**Crystals of space group F-43m: lattice parameter a, formation energy and elastic constant C11**

Listed here are 10 crystals of space group F-43m with their lattice parameter a, formation energy and elastic constant C11, as calculated with PBEsol in SIESTA.

```
crystal,a (Å),formation energy (eV/atom),C11 (GPa)
Zn4TeO7,8.6365,-1.1827,154.19
Zn4WO7,8.5424,-1.6794,188.95
TlAgGeF6,8.5170,-1.9867,63.85
KNaGeF6,8.1830,-2.7785,76.91
KGaHg2,7.1998,-0.0762,56.84
KAl2Ga,6.9947,0.2487,54.11
Li2AgGe,6.2024,-0.3513,82.38
InNiCuAg,6.1883,0.0724,142.57
Li2AlRu,5.9645,-0.1196,115.52
AlNiCuAg,5.9364,-0.1409,156.91
```

Knowing the formation energy of a crystal in this table tells little about its elastic constant C11. I find the highest elastic constant C11 for Zn4WO7 and the lowest for KAl2Ga, at 188.95 GPa and 54.11 GPa respectively.